Young's modulus, minimum optical phonon frequency, bulk modulus and elastic constant C44 of crystals that contain gallium, calculated values

The table lists the Young's modulus, minimum optical phonon frequency, bulk modulus and elastic constant C44 of 17 crystals that contain gallium, calculated with PET-OMAD-S in UPET 0.3.1.

| crystal | Young's modulus (GPa) | min. optical phonon at Γ (cm⁻¹) | bulk modulus (GPa) | C44 (GPa) |
|---|---|---|---|---|
| Al3GaPN3 (P3m1) | 186 | 109.87 | 146.67 | 70 |
| GaIn2SbAs2 (P3m1) | 61 | 36.35 | 49.58 | 22 |
| AlGa2BAs4 (P3m1) | 106 | 48.58 | 75.17 | 37 |
| YScGaN3 (P3m1) | 193 | 93.83 | 186.78 | 72 |
| GaInPt (half-Heusler) | 60 | 132.98 | 105.29 | 22 |
| Ga2AsN (P-4m2) | 155 | 109.12 | 103.93 | 65 |
| Al2Ga2InSb5 (R3m) | 64 | 28.17 | 47.65 | 22 |
| AlGaBi2 (P4/mmm) | 29 | -51.87 | 49.11 | 14 |
| BaSrGa10 (P6/mmm) | 40 | 38.91 | 48.56 | 12 |
| Ga3AsN2 (I-4m2) | 136 | 97.50 | 123.10 | 78 |
| Al3Ga5Sb3As5 (P3m1) | 79 | 25.16 | 57.79 | 27 |
| Ga5SbAs2P2 (I-4m2) | 93 | 51.31 | 65.47 | 47 |
| Ga2BP3 (P3m1) | 144 | 73.52 | 97.52 | 53 |
| GaAs (Pa-3) | 94 | 67.45 | 60.01 | 39 |
| Al3Ga2In2Sb7 (I-4m2) | 62 | 32.20 | 46.27 | 31 |
| AlGa3P4 (P-4m2) | 111 | 81.67 | 79.35 | 57 |
| GaMoSi (P3_212) | 281 | 112.68 | 176.30 | 102 |

Crystals with a higher minimum optical phonon frequency tend to have a higher bulk modulus as well. GaInPt and YScGaN3 run against this tendency. The minimum optical phonon frequency of GaInPt is higher (132.98 cm⁻¹ against 93.83 cm⁻¹), yet its bulk modulus is lower (105.29 GPa against 186.78 GPa). A further exception concerns BaSrGa10 and Al3Ga5Sb3As5. BaSrGa10 has the higher minimum optical phonon frequency (38.91 cm⁻¹ against 25.16 cm⁻¹), yet its bulk modulus (48.56 GPa) is lower than that of Al3Ga5Sb3As5 (57.79 GPa). Separating the table into the 4 crystals that contain nitrogen and the rest gives mean values of bulk modulus of 140.12 GPa and 73.70 GPa, respectively. In terms of bulk modulus, YScGaN3 (186.78 GPa) and Al3Ga2In2Sb7 (46.27 GPa) mark the two ends of the range.

Where the table lists a phonon frequency below zero, the value should be read as imaginary. Such a frequency means the structure is unstable in this form. Whether all of these crystals can be made is not addressed by calculations of this type, and some of them are purely hypothetical.